# Calculated formation energy and band gap of crystals of space group Cm that contain magnesium

For 17 crystals of space group Cm that contain magnesium, we calculated the formation energy and band gap with PBE, using SIESTA 5.4.2, and the results are collected in the table below. The mean atomic mass is included for reference and is obtained from the formula alone, not from the calculations.

| crystal | formation energy (eV/atom) | mean atomic mass (u) | band gap (eV) |
|---|---|---|---|
| Mg5ZnAl3GaO12 | -2.4991 | 24.1 | 2.865 |
| MgSiO3 | -2.4969 | 20.1 | 1.054 |
| Mg3CdO4 | -2.2075 | 31.2 | 1.774 |
| MgGeO3 | -1.9392 | 29.0 | 0.000 |
| MgCdO2 | -1.8182 | 42.2 | 1.020 |
| MgZn5O6 | -1.7914 | 37.3 | 1.227 |
| MgZn3CdO5 | -1.6303 | 41.3 | 0.839 |
| MgMnSO | -1.3745 | 31.8 | 1.060 |
| Mg7ZnTeSeS6 | -1.2472 | 39.7 | 1.586 |
| MgMnS2 | -0.9671 | 35.8 | 0.460 |
| Mg3SnPb2Se3S3 | -0.9370 | 78.3 | 0.771 |
| Mg3Sn2PbSe3S3 | -0.9115 | 70.9 | 0.663 |
| MgFeSe2 | -0.5832 | 59.5 | 0.000 |
| MgNiSe2 | -0.5511 | 60.2 | 0.000 |
| BaMgBi2Sb2 | -0.3182 | 137.2 | 0.000 |
| La6MgIn | -0.1345 | 121.6 | 0.000 |
| BaSrMg2 | -0.0528 | 68.4 | 0.000 |

As a rule, though not without exceptions, a larger band gap goes along with a lower formation energy in this set. Compare Mg3SnPb2Se3S3 with MgGeO3. The band gap is larger for Mg3SnPb2Se3S3 (0.771 eV against 0.000 eV), but the formation energy of Mg3SnPb2Se3S3 is higher (-0.9370 eV/atom against -1.9392 eV/atom). With an almost equal band gap, 1.054 eV for MgSiO3 and 1.060 eV for MgMnSO, the two crystals still differ clearly in their formation energy: -2.4969 eV/atom against -1.3745 eV/atom. Averaged over the 4 crystals that contain zinc, the band gap is 1.629 eV, compared with 0.523 eV for the remaining ones.

Band gaps calculated with PBE are usually smaller than measured ones. Calculations of this kind do not show whether all of these crystals can be made, and some of them exist only on paper.